# Crystals that contain magnesium: calculated mean nearest-neighbour distance and shear modulus

The table lists the mean nearest-neighbour distance and shear modulus of 14 crystals that contain magnesium. We calculate all values with rigid-ion Morse in LAMMPS.

```
crystal              mean nearest-neighbour distance (Å)  shear modulus (GPa)
MgZn4O5 (C2/m)                                      2.08                110.9
MgNi2O3 (P-3m1)                                     2.10                110.6
Mg2SiO4 (spinel)                                    1.77                 98.8
Mg2Zn2SiGeO8 (Imm2)                                 1.79                 91.7
MgAl2O4 (R3m)                                       1.85                 89.4
MgCoGeO4 (Imma)                                     1.92                 72.5
Mg4ZrTiO8 (C2/m)                                    1.99                 63.4
Mg2SiSnO6 (Cc)                                      1.83                 61.1
MgZnSiO4 (C2/m)                                     1.74                 49.5
MgZn3O4 (P-43m)                                     1.97                 35.8
Mg3ZnO4 (P3m1)                                      1.98                 32.9
Ba3MgO4 (Pm-3m)                                     2.66                 32.7
Mg3Co5O8 (P3m1)                                     1.98                 32.1
Mg2Co3O5 (Imm2)                                     1.98                 31.7
```

The entries do not reveal a consistent dependence of the mean nearest-neighbour distance on the shear modulus. Although the shear modulus of Mg3ZnO4 (32.9 GPa) is close to that of Ba3MgO4 (32.7 GPa), their mean nearest-neighbour distance differs clearly, at 1.98 Å and 2.66 Å.